# Table of minimum direct gap, ionisation energy and mean nearest-neighbour distance for films with (100) faces

Calculations with PBE, carried out in Quantum ESPRESSO, gave the minimum direct gap, ionisation energy and mean nearest-neighbour distance of 16 films with (100) faces shown in the table.

\begin{tabular}{lrrrrr}
\hline
crystal & crystal structure & film & minimum direct gap (eV) & ionisation energy (eV) & mean nearest-neighbour distance (Å) \\
\hline
SiO2(100) & P4\_12\_12 & 5.1 Å & 5.723 & 8.50 & 1.6370 \\
MgSiO3(100) & C2/m & 18.8 Å & 4.585 & 7.70 & 1.7160 \\
MgZnF4(100) & Cmmm & 13.4 Å & 4.449 & 8.99 & 1.9984 \\
HfTiO4(100) & Pmn2\_1 & 5.9 Å & 4.150 & 7.56 & 1.8435 \\
ZrO2(100) & P4\_2/nmc & 7.2 Å & 3.584 & 6.01 & 2.0220 \\
ZrTiO4(100) & I-4m2 & 5.9 Å & 2.801 & 6.63 & 1.9061 \\
TiO2(100) & rutile & 11.6 Å & 2.069 & 7.61 & 1.8850 \\
Ga2O3(100) & – & 12 Å, Ga at the surface & 2.045 & 7.04 & 1.8872 \\
CsPbBr3(100) & I4/mcm & 4.2 Å & 1.937 & 5.90 & 3.0796 \\
AlGa4P5(100) & I-4m2 & 7.8 Å & 1.754 & 5.45 & 2.3547 \\
LiAg3Cl4(100) & C2/m & 19.1 Å & 1.621 & 6.02 & 2.6208 \\
HfSnO4(100) & Cmmm & 13.7 Å & 1.459 & 7.45 & 2.0367 \\
YAl3N4(100) & C2/m & 14.8 Å & 1.193 & 3.68 & 1.9847 \\
K4I2O(100) & I4/mmm & 8.0 Å & 0.941 & 2.92 & 2.8960 \\
In2SeS(100) & Pmn2\_1 & 6.1 Å & 0.704 & 5.31 & 2.5076 \\
SrCdGeTe4(100) & P-42m & 21.0 Å & 0.265 & 5.33 & 2.7886 \\
\hline
\end{tabular}

When the crystals were compared pairwise, the one with the higher ionisation energy usually also had the larger minimum direct gap. An exception was HfSnO4(100), whose ionisation energy of 7.45 eV exceeded the 6.01 eV of ZrO2(100), while its minimum direct gap of 1.459 eV was smaller than the 3.584 eV of ZrO2(100). Another exception concerned LiAg3Cl4(100) and CsPbBr3(100). The ionisation energy of LiAg3Cl4(100), 6.02 eV, was higher than the 5.90 eV of CsPbBr3(100), whereas its minimum direct gap, 1.621 eV, was smaller than the 1.937 eV found for CsPbBr3(100). Among these crystals, the minimum direct gap reached its maximum of 5.723 eV for SiO2(100) and its minimum of 0.265 eV for SrCdGeTe4(100). The crystals HfTiO4(100) and HfSnO4(100) had nearly the same ionisation energy (7.56 eV and 7.45 eV) but clearly different values of minimum direct gap (4.150 eV and 1.459 eV).